**Table of lattice parameter a, band gap and bulk modulus for crystals of the CsCl type**

VASP calculations at the MS2 level provide the lattice parameter a, band gap and bulk modulus listed here for 6 crystals of the CsCl type.

```
crystal,a (Å),band gap (eV),bulk modulus (GPa)
CsI,4.61,4.6,11.60
RbI,4.43,4.2,13.07
KI,4.29,4.1,14.42
AlPt,3.06,0.0,198.94
AlRh,2.97,0.0,216.41
AlNi,2.86,0.0,178.72
```

Down the group, with all else equal, the band gap rises step by step: KI 4.1 eV, RbI 4.2 eV, CsI 4.6 eV. Where the lattice parameter a is larger, the band gap tends to be larger too.